## Table of shear modulus, elastic constant C11 and mean nearest-neighbour distance for crystals that contain aluminium

I ran PBEsol calculations in GPAW on 16 crystals that contain aluminium to get their shear modulus, elastic constant C11 and mean nearest-neighbour distance. The table gives the results.

| crystal | shear modulus (GPa) | C11 (GPa) | mean nearest-neighbour distance (Å) |
|---|---|---|---|
| Al2SbAs (R3m) | 33.12 | 110.31 | 2.52 |
| Al2FeRh (Heusler) | 115.26 | 331.08 | 2.53 |
| BaAlS2F (P4/mmm) | 56.79 | 151.10 | 2.39 |
| Al2InBi3 (P3m1) | 19.09 | 68.97 | 2.77 |
| Al3Sb2As (P3m1) | 31.44 | 105.20 | 2.56 |
| AlGaCu (half-Heusler) | 47.17 | 147.17 | 2.48 |
| MnAl2 (fluorite) | 30.09 | 116.26 | 2.53 |
| Sr2NbAlO6 (Fm-3m) | 113.16 | 318.79 | 2.09 |
| AlIn2Sb3 (P3m1) | 23.62 | 83.16 | 2.73 |
| Al4SbAs3 (P-43m) | 36.12 | 99.52 | 2.50 |
| ScAl (CsCl type) | 44.67 | 99.08 | 2.90 |
| AlInSe3 (R3c) | 28.77 | 120.07 | 2.56 |
| Al2HgS4 (I-4) | 22.05 | 58.35 | 2.31 |
| ScAlO3 (R3c) | 103.37 | 382.13 | 1.92 |
| CaAl2 (cubic Laves) | 44.82 | 117.81 | 2.97 |
| AlCu2Ag (P-3m1) | 43.81 | 177.78 | 2.59 |

The highest shear modulus here belongs to Al2FeRh, at 115.26 GPa. At the other end is Al2InBi3, with 19.09 GPa. I see the elastic constant C11 and the shear modulus rising together in most cases: a crystal with a higher elastic constant C11 usually has a higher shear modulus. An exception I find is AlInSe3, whose elastic constant C11 (120.07 GPa) is higher than that of ScAl (99.08 GPa) while its shear modulus (28.77 GPa) is lower than that of ScAl (44.67 GPa). The 3 crystals that contain indium have a mean shear modulus of 23.83 GPa, the others one of 55.53 GPa.